Consider the 17 crystals of the NiAs type in the table below, whose lattice parameter c, volume per atom, maximum zone-centre phonon frequency without LO shift and density have been obtained from PBEsol calculations run in VASP.

```
crystal	c (Å)	volume per atom (Å³)	max. phonon at Γ, no LO shift (cm⁻¹)	density (g/cm³)
MgS	6.1251	17.442	412.36	2.68
MgSe	6.3905	20.286	369.58	4.23
MgTe	6.8122	25.769	306.11	4.89
TiSe	6.7591	16.521	266.85	6.37
GaN	5.0438	9.639	594.75	7.21
CoB	3.7497	7.949	767.51	7.28
PdS	5.6536	15.719	222.36	7.31
FeAs	4.8442	13.503	299.43	8.04
PbTe	7.8515	33.972	107.58	8.18
CoSe	5.0980	13.943	251.63	8.21
NbSe	6.9916	17.266	243.16	8.27
CoAs	4.9514	13.221	331.63	8.41
PdTe	5.6201	21.035	185.24	9.24
CoTe	5.2014	16.711	243.92	9.27
FePd	8.5599	13.244	245.40	10.17
RhBi	5.6336	20.640	203.82	12.55
PtGe	5.3574	16.933	207.80	13.13
```

The maximum zone-centre phonon frequency without LO shift is highest for CoB, at 767.51 cm⁻¹, and lowest for PbTe, at 107.58 cm⁻¹. If we order the crystals by maximum zone-centre phonon frequency without LO shift, the density mostly decreases along the list, so a higher maximum zone-centre phonon frequency without LO shift tends to come with a lower density.

One exception is FePd compared with PbTe. Its maximum zone-centre phonon frequency without LO shift of 245.40 cm⁻¹ exceeds the 107.58 cm⁻¹ of PbTe, while its density of 10.17 g/cm³ is higher than the 8.18 g/cm³ of PbTe. Once more the tendency fails for CoAs and PdS. Of the two, CoAs shows the higher maximum zone-centre phonon frequency without LO shift, 331.63 cm⁻¹ against 222.36 cm⁻¹, but CoAs's density of 8.41 g/cm³ is higher than the value of 7.31 g/cm³ obtained for PdS. Consider MgS 412.36 cm⁻¹, MgSe 369.58 cm⁻¹, MgTe 306.11 cm⁻¹. Here one element moves down its group while the rest stays the same, and the maximum zone-centre phonon frequency without LO shift drops with every step.